# Band gaps of crystals of space group I-4

For 9 crystals of space group I-4 we have calculated the band gaps with PBE0@PBE, using GPAW, and the results are collected in the following table. The geometry of each crystal comes from an earlier relaxation with LDA, which is a different method from the one used here. One column stands apart: the mean atomic mass is fixed by the formula and is not a result of the calculations.

| crystal | mean atomic mass (u) | band gap (eV) |
|---|---|---|
| Al2CdTe4 | 96.7 | 3.041 |
| Ca2WMoO8 | 40.7 | 6.188 |
| YInAg2S4 | 68.5 | 3.226 |
| Hg2GeSe4 | 112.8 | 1.728 |
| In2CdTe4 | 121.8 | 2.159 |
| Ga2CdTe4 | 108.9 | 2.377 |
| YInAg2Te4 | 116.2 | 2.566 |
| Al2GaInN4 | 36.8 | 4.114 |
| YInAg2Se4 | 91.9 | 2.679 |

The band gap spans a range from 1.728 eV for Hg2GeSe4 up to 6.188 eV for Ca2WMoO8. Crystals with a higher mean atomic mass tend to have a smaller band gap, though the rule is not without exceptions.

Compare Al2CdTe4 with YInAg2Se4. The mean atomic mass is 96.7 u for Al2CdTe4 and 91.9 u for YInAg2Se4, so that of Al2CdTe4 is higher. Even so, the band gap of Al2CdTe4, 3.041 eV, is larger than that of YInAg2Se4, 2.679 eV. Along the series YInAg2S4 3.226 eV, YInAg2Se4 2.679 eV, YInAg2Te4 2.566 eV, in which a single element moves down its group, the band gap goes down with every step.